This update covers 11 crystals that contain mercury, with the formation energy, volume per atom and density of each calculated with PET-OMAD-S in UPET.

```
crystal               formation energy (eV/atom)  volume per atom (Å³)  density (g/cm³)
Au2HgSnSe3S (Cm)                         -0.1036                  25.5             7.98
Hg5Te3Se2 (R3m)                          -0.1486                  32.3             7.94
AlTlHgTe4 (I-4)                          -0.2052                  33.0             6.77
HgCdTe2 (R3m)                            -0.2543                  34.4             6.85
Zn2Hg2As2BrCl (P3m1)                     -0.2722                  26.2             6.32
MgHg2Te3 (P3m1)                          -0.3612                  34.2             6.54
Sr2TlCdHg4 (R-3m)                        -0.4298                  25.7            10.46
Cd3HgTeSe3 (P3m1)                        -0.4337                  29.7             6.30
MgZnHg2Te2Se2 (Pmm2)                     -0.4449                  29.4             6.39
Zn3Hg2SeS4 (R3m)                         -0.5222                  22.1             6.03
HgAl2Se4 (I-4)                           -0.6665                  25.3             5.35
```

On the whole, the formation energy follows the density upward, although some crystals may not fit the trend. A case that breaks the pattern is Sr2TlCdHg4 next to AlTlHgTe4. Its density is higher, 10.46 g/cm³ compared with 6.77 g/cm³, and still its formation energy is lower, -0.4298 eV/atom compared with -0.2052 eV/atom. The formation energy is highest for Au2HgSnSe3S and lowest for HgAl2Se4, with values of -0.1036 eV/atom and -0.6665 eV/atom.